# Calculated density, elastic constant C44 and elastic constant C12 of crystals that contain antimony

Below are the density, elastic constant C44 and elastic constant C12 of 17 crystals that contain antimony. All values come from PET-MAD-S 1.6 calculations run in UPET.

| crystal | structure | density (g/cm³) | C44 (GPa) | C12 (GPa) |
|---|---|---|---|---|
| InBSbN | R3m | 6.25 | 12.1 | 48 |
| K2Mg2SbP | P4mm | 2.74 | 15.2 | 5 |
| Zn6Sb3As | R-3m | 5.89 | 15.4 | 43 |
| In4Sb2AsP | R3m | 5.44 | 20.0 | 34 |
| In5SbAs3P | R3m | 5.44 | 21.6 | 38 |
| GaIn2Sb2As | P3m1 | 5.56 | 22.1 | 30 |
| BaRh2Sb2 | I4/mmm | 7.72 | 22.9 | 33 |
| Ga5Sb4As | R3m | 5.46 | 28.6 | 31 |
| Al2GaBSb4 | P3m1 | 4.88 | 28.7 | 35 |
| AlIn2SbP2 | P-3m1 | 5.69 | 29.2 | 57 |
| ZnSiSbP | R3m | 4.38 | 29.6 | 66 |
| Al5Sb3P2 | R3m | 3.63 | 29.9 | 37 |
| LaPtSb | P-6m2 | 9.88 | 32.3 | 114 |
| Al3Ga2SbAs4 | R3m | 4.44 | 34.5 | 38 |
| Li2CuSb | Heusler | 5.26 | 50.5 | 52 |
| Al4SbP3 | P-43m | 2.96 | 53.0 | 50 |
| ScVSbP | P6_3mc | 5.57 | 98.1 | 52 |

The highest density in the table belongs to LaPtSb (9.88 g/cm³), and the lowest to K2Mg2SbP (2.74 g/cm³). The elastic constant C12 does not follow the density in any obvious way here. The mean density is 4.48 g/cm³ for the group of 8 crystals that contain phosphorus, against 6.15 g/cm³ outside that group.